# Mean nearest-neighbour distance, band gap and ionisation energy of single layers

Below are mean nearest-neighbour distance, band gap and ionisation energy of 10 single layers. They come from WC calculations run in GPAW 26.7.0.

```
crystal	mean nearest-neighbour distance (Å)	band gap (eV)	ionisation energy (eV)
PdS2	2.173	1.275	5.6
PdSe2	2.408	1.423	5.4
HfPtS4	2.434	0.807	6.0
ZrPtS4	2.439	0.715	5.9
Tl2O	2.513	0.696	4.9
HfSnS4	2.542	0.245	6.5
PdTe2	2.583	1.306	5.2
K2O	2.605	0.658	1.7
Tl2S	2.871	1.251	4.7
Tl2Se	2.984	1.042	4.3
```

In these data, the band gap does not follow the mean nearest-neighbour distance in any clear way. PdSe2 has the largest band gap in the table, at 1.423 eV. HfSnS4 has the smallest, at 0.245 eV.